### The formation energy and volume per atom of crystals of space group P-62m that contain nitrogen

Calculations with Quantum ESPRESSO 7.5 at the PBEsol level furnish the formation energy and volume per atom of the 7 crystals of space group P-62m that contain nitrogen collected in the following table. The mean atomic mass requires no calculation, being determined by the composition.

| crystal | formation energy (eV/atom) | mean atomic mass (u) | volume per atom (Å³) |
|---|---|---|---|
| Ta5NbN6 | -1.373 | 90 | 11.2 |
| Hf3W2MoN6 | -1.016 | 90 | 10.6 |
| Ta2RuN3 | -0.894 | 84 | 10.9 |
| HfTa5N6 | -1.433 | 97 | 11.4 |
| Ta4Nb2C3N3 | -0.842 | 82 | 10.9 |
| Ta5VN6 | -1.343 | 87 | 10.9 |
| Ta4V2C3N3 | -0.780 | 75 | 10.2 |

Taken as a whole, the table shows the volume per atom decreasing as the formation energy increases, albeit not in every case. The tendency does not hold for Ta4Nb2C3N3 and Hf3W2MoN6. Although the formation energy of Ta4Nb2C3N3 is higher (-0.842 eV/atom as against -1.016 eV/atom), its volume per atom of 10.9 Å³ is larger than the 10.6 Å³ of Hf3W2MoN6. Of the crystals in the table, HfTa5N6 has the largest volume per atom, at 11.4 Å³, and Ta4V2C3N3 the smallest, at 10.2 Å³.